We report the longitudinal speed of sound, Young's modulus and mean nearest-neighbour distance of 10 crystals that contain tantalum. The values were obtained from MACE-MPA-0 calculations in MACE 0.3.16.

```
crystal,structure,longitudinal speed of sound (km/s),Young's modulus (GPa),mean nearest-neighbour distance (Å)
TaNbTl6Se8,P-43m,2.095,19.4,2.7297
Ba4TaGaO8,C2/m,4.907,125.5,2.2246
Ca2LaTaO6,C2/m,5.879,133.7,2.1180
TaAg2SbO6,R-3,5.587,187.9,2.1001
Mg4Ta2O9,P3c1,6.620,206.7,1.9978
Lu2TaNbO8,Immm,5.992,213.0,2.0271
Ta2CoW,Heusler,4.762,228.5,2.7316
Ta3Nb3Al4,Amm2,6.077,251.8,2.5942
Ta2ReW3,Cmm2,5.072,306.2,2.7334
Ta2V2CN3,C2/m,6.192,342.6,2.0560
```

On the whole, the longitudinal speed of sound and the mean nearest-neighbour distance move in opposite directions, with a higher longitudinal speed of sound mostly matching a smaller mean nearest-neighbour distance. Ta3Nb3Al4 and TaAg2SbO6 run against this tendency. Ta3Nb3Al4 has the higher longitudinal speed of sound of the two (6.077 km/s against 5.587 km/s), yet its mean nearest-neighbour distance is larger (2.5942 Å against 2.1001 Å). Ta2ReW3 and TaNbTl6Se8 likewise run against the tendency. With 5.072 km/s, Ta2ReW3 has a higher longitudinal speed of sound than TaNbTl6Se8, which has 2.095 km/s. Nevertheless, the mean nearest-neighbour distance of Ta2ReW3 is larger: 2.7334 Å versus 2.7297 Å.